In the following table you will find 6 crystals of space group Pm that contain arsenic together with their density and lattice parameter c. All of these numbers were calculated with TPSS in VASP. Not all of these crystals are known to be makeable, and calculations of this kind cannot settle that. Some exist only on paper.

| crystal | density (g/cm³) | c (Å) |
|---|---|---|
| In4As3P | 5.21 | 7.47 |
| Ga4As3P | 4.92 | 6.90 |
| Al4As3P | 3.34 | 6.91 |
| Sb2As2Te5Se | 6.05 | 10.42 |
| Al2In2SbAs3 | 4.73 | 8.54 |
| Al2In2BiAs3 | 5.26 | 8.61 |

On the whole, the density is higher where the lattice parameter c is larger, though not in every case. The tendency does not hold for Al4As3P and Ga4As3P. The lattice parameter c of Al4As3P is 6.91 Å and that of Ga4As3P is 6.90 Å, but the density of Al4As3P, 3.34 g/cm³, is lower than the 4.92 g/cm³ of Ga4As3P.